Point defects in crystals that contain cobalt: change in volume per atom and distance to the site's neighbours

In the following table I have gathered the change in volume per atom and distance to the site's neighbours of 13 point defects in crystals that contain cobalt, which were obtained from PET-OMat-S calculations carried out in UPET 0.3.1.

```
crystal,crystal structure,defect,change in volume (%),mean distance to neighbours (Å)
CoNiO2,R-3m,"Sb-doped, cell of 28 atoms",4.5,2.2966
CoSi2,fluorite,"Ge-doped, cell of 24 atoms",1.1,2.3562
CoS,NiAs type,"Fe-doped, cell of 36 atoms",0.0,2.3903
Co4NiSi10,R-3m,"Ga-doped, cell of 45 atoms",0.6,2.4001
Al2CoAg,P4/mmm,"25% Ni, −3% biaxial strain in the (001) plane",0.1,2.4728
Co3Cu,P-6m2,8.33% Ni,0.1,2.4756
Mn2CoNi9,P4/mmm,"Fe-doped, cell of 48 atoms",-0.2,2.4997
MnCo2Sn,Heusler,12.5% Ga,-1.6,2.5140
CoSi,P2_13,"As-doped, cell of 32 atoms",1.1,2.5812
Co,fcc,6.25% Hf,5.1,2.6234
FeCoNiPt,Pmmm,25% Al,1.5,2.6369
Al4CoNiRu2,Cmmm,25% Ir,0.0,2.7350
Zr4Co7Ge6,Im-3m,"Hf-doped, cell of 34 atoms",-0.2,2.8013
```

The two ends of the range of distance to the site's neighbours are Hf-doped Zr4Co7Ge6, with the largest distance to the site's neighbours of 2.8013 Å, and Sb-doped CoNiO2, with the smallest distance to the site's neighbours of 2.2966 Å. For these crystals, the distance to the site's neighbours and the change in volume per atom vary without any clear connection to each other. A useful comparison is between Co with 6.25% Hf and FeCoNiPt with 25% Al: their distance to the site's neighbours is very similar at 2.6234 Å and 2.6369 Å, while their change in volume per atom is clearly different at 5.1 % and 1.5 %.